Computed gap between filled and empty levels and maximum atomic spin moment of selected silicon vacancies in crystals that contain oxygen

The gap between filled and empty levels and maximum atomic spin moment of 8 silicon vacancies in crystals that contain oxygen were calculated with r2SCAN, using VASP, and are collected in the table. Structural relaxation preceded the calculations and was carried out with PBEsol.

| crystal | crystal structure | defect | gap between filled and empty levels (eV) | max. spin moment of an atom (μB) |
|---|---|---|---|---|
| Si2N2O | Cmc2_1 | Si vacancy, cell of 29 atoms | 0.647 | 0.644 |
| SiO2 | C222_1 | Si vacancy, cell of 35 atoms | 1.217 | 0.764 |
| Si2GeSnO8 | C2/m | Si vacancy, cell of 35 atoms | 0.000 | 0.585 |
| Si3SnO8 | C2 | Si vacancy (site 2 of 2), cell of 23 atoms | 1.145 | 0.804 |
| ZrHfSi2O8 | I-4m2 | Si vacancy (site 1 of 2), cell of 35 atoms | 0.076 | 0.761 |
| SnSiO4 | Cmmm | Si vacancy, +2% biaxial strain in the (001) plane, cell of 23 atoms | 0.000 | 0.565 |
| SiGeO4 | P2_1/c | Si vacancy, cell of 35 atoms | 0.000 | 0.488 |
| Si3GeO8 | Cmmm | Si vacancy (site 2 of 2), cell of 23 atoms | 0.000 | 0.556 |

A mean gap between filled and empty levels of 0.000 eV is found for the 3 crystals that contain germanium, against 0.617 eV for the rest. Across the table, gap between filled and empty levels and maximum atomic spin moment tend to increase together: crystals with a larger gap between filled and empty levels mostly have a larger maximum atomic spin moment. Comparing the Si vacancy in Si2N2O with the Si vacancy in ZrHfSi2O8 gives a counterexample. The gap between filled and empty levels of the Si vacancy in Si2N2O (0.647 eV) exceeds that of the Si vacancy in ZrHfSi2O8 (0.076 eV), while the maximum atomic spin moment of the Si vacancy in Si2N2O (0.644 μB) is smaller than that of the Si vacancy in ZrHfSi2O8 (0.761 μB).